**Table of formation energy, minimum direct gap and effective electron mass for crystals that contain chlorine**

This entry collects formation energy, minimum direct gap and effective electron mass for 12 crystals that contain chlorine. None of the values is measured: I calculated all of them in VASP with r2SCAN+D3(BJ).

| crystal | formation energy (eV/atom) | minimum direct gap (eV) | electron mass (mₑ) |
|---|---|---|---|
| Mg3ICl5 (P31m) | −2.0616 | 5.587 | 0.371 |
| Cs2CaH2Cl2 (P4/mmm) | −1.4977 | 4.362 | 1.170 |
| Rb2CaH2Cl2 (P4/mmm) | −1.4906 | 4.206 | 0.902 |
| Zn3CdCl8 (R-3m) | −1.3558 | 4.689 | 0.378 |
| Na2CaH2Cl2 (P4/mmm) | −1.3011 | 3.159 | 0.631 |
| Bi2IClO2 (Pmn2_1) | −1.2264 | 2.434 | 0.548 |
| CuBiCl2O (Cmcm) | −0.9111 | 0.370 | 0.429 |
| AgBiSCl2 (Cmcm) | −0.7972 | 1.334 | 0.385 |
| BiTeCl (P6_3mc) | −0.7012 | 1.541 | 0.216 |
| AgCl (rock salt) | −0.6359 | 3.619 | 0.284 |
| TeCl2 (rutile) | −0.3677 | 1.112 | 0.655 |
| As2H2C9S2Cl2 (P-1) | 0.1413 | 0.995 | 2.924 |

On the whole, the minimum direct gap is smaller where the formation energy is higher. AgCl has a higher formation energy than CuBiCl2O (−0.6359 eV/atom against −0.9111 eV/atom), yet its minimum direct gap is larger: 3.619 eV against 0.370 eV.